### Exercise: comparing band gaps across crystals of space group I-42m that contain oxygen

Using HSE06 as implemented in VASP, the band gaps were calculated for 13 crystals of space group I-42m that contain oxygen. The results are shown below. These calculations start from structures that had already been relaxed with r2SCAN. Unlike the other columns, the mean atomic mass comes straight from the formula and not from the calculations.

\begin{tabular}{lrr}
\hline
crystal & band gap (eV) & mean atomic mass (u) \\
\hline
Cu2GeO4 & 0.000 & 38 \\
ZrHf2TiO8 & 5.056 & 52 \\
ZrHf3O8 & 6.133 & 63 \\
KLaTi2O6 & 3.344 & 37 \\
KLaZr2O6 & 5.261 & 46 \\
Cu3BiO4 & 0.000 & 58 \\
BaSrZr2O6 & 5.051 & 50 \\
SrCaTi2O6 & 3.618 & 32 \\
Zr3HfO8 & 5.827 & 48 \\
Cu2SiO4 & 2.772 & 31 \\
CaRu2PbO6 & 0.000 & 55 \\
Cu2SnO4 & 0.000 & 44 \\
Zn2AgBO4 & 2.118 & 39 \\
\hline
\end{tabular}

Averaged over the 5 crystals that contain zirconium, the band gap is 5.466 eV, against 1.482 eV for the remaining crystals. Comparing the band gap and the mean atomic mass column, we find no clear trend between them.